The following table contains calculated effective hole mass and minimum direct gap for 9 crystals that contain tin. The calculations were done with LAK in VASP. The structures used here are those obtained from an earlier relaxation with PBEsol. The column with the mean atomic mass is determined by the formula of each crystal rather than by the calculations.

```
crystal            structure  hole mass (mₑ)  mean atomic mass (u)  minimum direct gap (eV)
Hf3SnO8                 Immm            1.83                  65.2                      3.6
Ti2SnPb3O9                Cm            0.66                  65.3                      3.2
BaHfTiSnO6             F-43m            0.87                  57.8                      3.1
Na2MoSnO6                R-3            3.09                  35.7                      2.9
HfTiSnPbO6             F-43m            0.46                  64.8                      2.7
Ti2SnPb3O9              P4mm            0.63                  65.3                      2.7
TiSnPb2O6               P4mm            0.72                  67.7                      2.6
HfTiSn2O6               Amm2            0.52                  56.0                      2.4
HfSnO3      cubic perovskite            0.44                  69.0                      2.3
```

As a rule, though with some exceptions, I find a larger minimum direct gap for crystals whose effective hole mass is larger. This does not hold for Na2MoSnO6 and Ti2SnPb3O9 (Cm). Although the effective hole mass of Na2MoSnO6 is larger (3.09 mₑ compared with 0.66 mₑ), its minimum direct gap of 2.9 eV is smaller than the 3.2 eV of Ti2SnPb3O9 (Cm). The smallest minimum direct gap in this set is that of HfSnO3 (2.3 eV), and the largest is that of Hf3SnO8 (3.6 eV).